## The Drude plasma energy and basal-plane product of resistivity and mean free path of crystals of space group P4/mmm

With PBEsol in ABINIT, the Drude plasma energy and basal-plane product of resistivity and mean free path were calculated for 8 crystals of space group P4/mmm. The results are listed in the table. Unlike the other columns, the mean atomic mass is taken from the formula. No calculation is needed for it.

| crystal | Drude plasma energy (eV) | basal-plane product of resistivity and mean free path (×10⁻¹⁶ Ω m²) | mean atomic mass (u) |
|---|---|---|---|
| AlRu2Si | 6.5 | 8.9 | 64.30 |
| TaNbC2 | 7.8 | 7.2 | 74.47 |
| RhIr | 9.9 | 3.6 | 147.56 |
| AgPt | 6.9 | 6.7 | 151.48 |
| ZrHfC2 | 3.2 | 30.8 | 73.43 |
| AuPt | 6.9 | 6.8 | 196.03 |
| PdPt | 7.8 | 4.0 | 150.75 |
| TiAl | 4.9 | 8.0 | 37.42 |

The basal-plane product of resistivity and mean free path ranges from 3.6 ×10⁻¹⁶ Ω m² for RhIr to 30.8 ×10⁻¹⁶ Ω m² for ZrHfC2. When the crystals are compared, a higher Drude plasma energy is usually matched by a smaller basal-plane product of resistivity and mean free path. One exception is TaNbC2 compared with AgPt: TaNbC2 has the higher Drude plasma energy of the two (7.8 eV against 6.9 eV), yet its basal-plane product of resistivity and mean free path is larger (7.2 ×10⁻¹⁶ Ω m² against 6.7 ×10⁻¹⁶ Ω m²).